# Band gaps in crystals that contain germanium, computed values

This table holds the band gaps of 17 crystals that contain germanium. The numbers come from B3LYP calculations run in VASP. Before these calculations, the structures were relaxed with a different method, PBEsol. No calculation is needed for the mean atomic mass. The formula gives it.

```
crystal            band gap (eV)  mean atomic mass (u)
Si2GeN4 (Cc)                5.42                 26.40
SiGeO4 (P2_1)               6.08                 27.45
SiGeO4 (Cmmm)               5.40                 27.45
Si3Ge3N8 (R-3m)             4.43                 29.59
ZrSi3Ge2N8 (R-3m)           2.58                 30.91
Ge2SiN4 (Cc)                4.36                 32.77
GeO2 (rutile)               3.81                 34.88
GeO2 (Pbcn)                 4.06                 34.88
Si4GePbN8 (F-43m)           3.68                 36.02
Ge3N4 (Fd-3m)               3.89                 39.13
Si2Ge (P3m1)                1.71                 42.93
Si5Ge3 (P-43m)              1.71                 44.79
Si3Ge2 (R3m)                1.63                 45.90
Hf2SiGeO8 (I-4m2)           7.16                 48.81
SiGe (P-3m1)                1.67                 50.36
HfGeO4 (Pmmn)               2.97                 52.52
SiGe3 (R3m)                 1.43                 61.49
```

As a rule, a larger band gap comes with a lower mean atomic mass. There may be exceptions. The trend is not strict. For Hf2SiGeO8 the band gap is 7.16 eV, for ZrSi3Ge2N8 it is 2.58 eV. So Hf2SiGeO8 has the larger band gap. But the mean atomic mass of Hf2SiGeO8 (48.81 u) is higher than that of ZrSi3Ge2N8 (30.91 u). Of all crystals in the table, Hf2SiGeO8 has the largest band gap (7.16 eV). SiGe3 has the smallest band gap (1.43 eV).

These calculations do not show whether all of these crystals can be made. Some exist only on paper.